### Results for crystals that contain nickel: elastic constant C13 and elastic constant C11

The elastic constant C13 and elastic constant C11 of 10 crystals that contain nickel were computed with UPET 0.3.1, using PET-OMat-S, and are shown in the following table.

```json
[
  {"crystal": "Li4GaNi5", "structure": "P4/m", "C13 (GPa)": 79, "C11 (GPa)": 141},
  {"crystal": "Ni8PI", "structure": "P-4", "C13 (GPa)": 126, "C11 (GPa)": 185},
  {"crystal": "CdNi2Pb", "structure": "P-6m2", "C13 (GPa)": 52, "C11 (GPa)": 162},
  {"crystal": "Ni3RuSi4", "structure": "R3", "C13 (GPa)": 149, "C11 (GPa)": 282},
  {"crystal": "ThNi2", "structure": "P6/mmm", "C13 (GPa)": 84, "C11 (GPa)": 123},
  {"crystal": "NiMo", "structure": "R-3m", "C13 (GPa)": 118, "C11 (GPa)": 248},
  {"crystal": "Ni2SbBr", "structure": "P-4m2", "C13 (GPa)": 51, "C11 (GPa)": 73},
  {"crystal": "Co3Ni3Cu2", "structure": "P-4m2", "C13 (GPa)": 157, "C11 (GPa)": 242},
  {"crystal": "NiIr5", "structure": "P-6m2", "C13 (GPa)": 202, "C11 (GPa)": 530},
  {"crystal": "Ta3Ni4", "structure": "R-3", "C13 (GPa)": 153, "C11 (GPa)": 275}
]
```

Crystals with a higher elastic constant C11 mostly have a higher elastic constant C13 as well. One exception is CdNi2Pb. Its elastic constant C11 is higher than that of ThNi2 (162 GPa against 123 GPa), and still its elastic constant C13, at 52 GPa, is lower than that of ThNi2, at 84 GPa.